### Calculated mean nearest-neighbour distance, effective hole mass and band gap for crystals that contain cadmium

The values in the table were obtained from r2SCAN calculations in VASP 6.6.1 and cover the mean nearest-neighbour distance, effective hole mass and band gap of 14 crystals that contain cadmium.

| crystal | structure | mean nearest-neighbour distance (Å) | hole mass (mₑ) | band gap (eV) |
|---|---|---|---|---|
| Mg4ZnCdO6 | P-3m1 | 2.128 | 1.328 | 2.812 |
| Be3CdSeS3 | Amm2 | 2.213 | 0.493 | 2.034 |
| Mg3Zn5CdSe9 | P31m | 2.485 | 0.356 | 1.961 |
| Mg3ZnCd2O6 | P1 | 1.997 | 1.088 | 1.819 |
| AlCdS2Cl | P2/m | 2.444 | 0.879 | 1.783 |
| Mg2ZnCd3Te2Se4 | Cm | 2.590 | 0.367 | 1.317 |
| Mg3Zn2Cd3S8 | C2/m | 2.598 | 0.557 | 1.270 |
| Cd4TeSeS2 | I-4 | 2.603 | 0.298 | 1.178 |
| Cs2CdPbBr5Cl | Pmmm | 3.001 | 0.214 | 1.159 |
| CdTe | zinc blende | 2.840 | 0.206 | 1.156 |
| ZnCd3Te2Se2 | Cm | 2.615 | 0.223 | 0.953 |
| Cd12TeSe2S9 | P31m | 2.568 | 0.376 | 0.942 |
| Zn3Cd3Te4Se2 | Pm | 2.609 | 0.233 | 0.820 |
| Mg2ZnCd5O8 | Pm | 2.057 | 0.544 | 0.634 |

Crystals with a larger effective hole mass mostly had a smaller mean nearest-neighbour distance. Mg3Zn2Cd3S8 did not follow this tendency. Its effective hole mass was larger than that of Mg3Zn5CdSe9 (0.557 mₑ against 0.356 mₑ), yet its mean nearest-neighbour distance was larger, at 2.598 Å against 2.485 Å.

Likewise, Mg2ZnCd5O8 had a mean nearest-neighbour distance of 2.057 Å while AlCdS2Cl had one of 2.444 Å, which was larger, even though AlCdS2Cl had the larger effective hole mass (0.879 mₑ against 0.544 mₑ). Cs2CdPbBr5Cl gave the largest mean nearest-neighbour distance of all the crystals listed (3.001 Å), and Mg3ZnCd2O6 gave the smallest mean nearest-neighbour distance (1.997 Å).

These calculations did not show whether all of these crystals can be made, and some of them exist only on paper.